**Formation energy and volume per atom computed for crystals of space group C2/m**

The following table gives calculated formation energy and volume per atom for 9 crystals of space group C2/m. The calculations used PBE and were carried out with VASP 6.6.1.

| crystal | formation energy (eV/atom) | volume per atom (Å³) |
|---|---|---|
| V2Cd2O7 | −1.982 | 14.7 |
| W2SiGeO8 | −1.917 | 10.1 |
| Hf3TiNb2N6 | −1.514 | 11.1 |
| BaNi2As2 | −0.658 | 20.5 |
| MgCd5Te6 | −0.363 | 29.4 |
| Sm2Ho6Ni5B12 | −0.349 | 13.8 |
| Mg2Ag5 | −0.181 | 18.0 |
| Sb2Te2S | −0.127 | 32.4 |
| Na4CoSn2 | 0.092 | 26.2 |

A higher formation energy goes, for most of the crystals, with a larger volume per atom. The tendency does not hold for Hf3TiNb2N6 and V2Cd2O7. Although the formation energy of Hf3TiNb2N6 is higher (−1.514 eV/atom compared with −1.982 eV/atom), its volume per atom, 11.1 Å³, is smaller than that of V2Cd2O7, 14.7 Å³. Sm2Ho6Ni5B12 and BaNi2As2 also do not follow the tendency. The formation energy of Sm2Ho6Ni5B12 is −0.349 eV/atom and that of BaNi2As2 is −0.658 eV/atom, so Sm2Ho6Ni5B12 has the higher formation energy. Its volume per atom, however, is 13.8 Å³, which is smaller than the 20.5 Å³ of BaNi2As2. Values of the volume per atom lie between 10.1 Å³, for W2SiGeO8, and 32.4 Å³, for Sb2Te2S.

Densities calculated with PBE are usually slightly too low, because the volumes it gives are slightly larger than measured.